This exercise uses 12 crystals of space group I4/mmm. Their density of states near the Fermi level and volume per atom come from calculations with OFR2 in VASP.

| crystal | DOS within 0.2 eV of the Fermi level (states/eV per atom) | volume per atom (Å³) |
|---|---|---|
| Nb3Au2 | 0.679 | 17.3 |
| Nb7Mo | 1.296 | 17.3 |
| Ta2Al3 | 0.779 | 16.3 |
| V2In | 0.675 | 15.6 |
| HgO | 0.393 | 14.3 |
| LaN2 | 0.641 | 14.0 |
| V2Ga | 0.904 | 13.5 |
| LaO2 | 0.398 | 13.3 |
| Zr4CN3 | 0.291 | 12.2 |
| NbNi3 | 0.415 | 11.9 |
| TaNi3 | 0.375 | 11.9 |
| Hf4CN3 | 0.259 | 11.6 |

Nb7Mo has the highest density of states near the Fermi level in the table, 1.296 states/eV per atom. The lowest density of states near the Fermi level belongs to Hf4CN3, with 0.259 states/eV per atom. As a rule, the volume per atom is larger in the crystals whose density of states near the Fermi level is higher. The rule is not strict. The trend fails for V2Ga and V2In. Their density of states near the Fermi level values are 0.904 states/eV per atom and 0.675 states/eV per atom. Their volume per atom values are 13.5 Å³ and 15.6 Å³. The volume per atom of V2Ga is smaller, although its density of states near the Fermi level is higher. 3 crystals in the table contain niobium. Their mean density of states near the Fermi level is 0.797 states/eV per atom. The other crystals have a mean density of states near the Fermi level of 0.524 states/eV per atom.